**Calculated density and volume per atom of crystals that contain tungsten**

Below are 12 crystals that contain tungsten. For each one, MACE calculations at the MACE-MPA-0 level give the density and volume per atom shown.

<table>
<tr><th>crystal</th><th>density (g/cm³)</th><th>volume per atom (Å³)</th></tr>
<tr><td>NbCrWN3 (P3m1)</td><td>10.38</td><td>9.89</td></tr>
<tr><td>Ti3W3C2N4 (P3m1)</td><td>10.78</td><td>9.95</td></tr>
<tr><td>Zn3WN4 (P2_1)</td><td>6.99</td><td>12.95</td></tr>
<tr><td>LuWO4 (Cmmm)</td><td>8.96</td><td>13.06</td></tr>
<tr><td>HfWN (Cmmm)</td><td>14.84</td><td>14.03</td></tr>
<tr><td>TaNbWSi6 (Fmm2)</td><td>8.19</td><td>14.11</td></tr>
<tr><td>VW (CsCl type)</td><td>13.26</td><td>14.70</td></tr>
<tr><td>HfWO5 (Pmm2)</td><td>7.14</td><td>14.70</td></tr>
<tr><td>ZrWO5 (Amm2)</td><td>5.63</td><td>14.97</td></tr>
<tr><td>WMo7 (Im-3m)</td><td>11.30</td><td>15.71</td></tr>
<tr><td>WP2 (P6_3/mmc)</td><td>8.37</td><td>16.26</td></tr>
<tr><td>HfW (R-3m)</td><td>16.03</td><td>18.77</td></tr>
</table>

The density and the volume per atom show no clear relation in this table. To get the density, divide the mean atomic mass (in u) by the volume per atom (in Å³) and multiply the result by 1.6605. This gives g/cm³.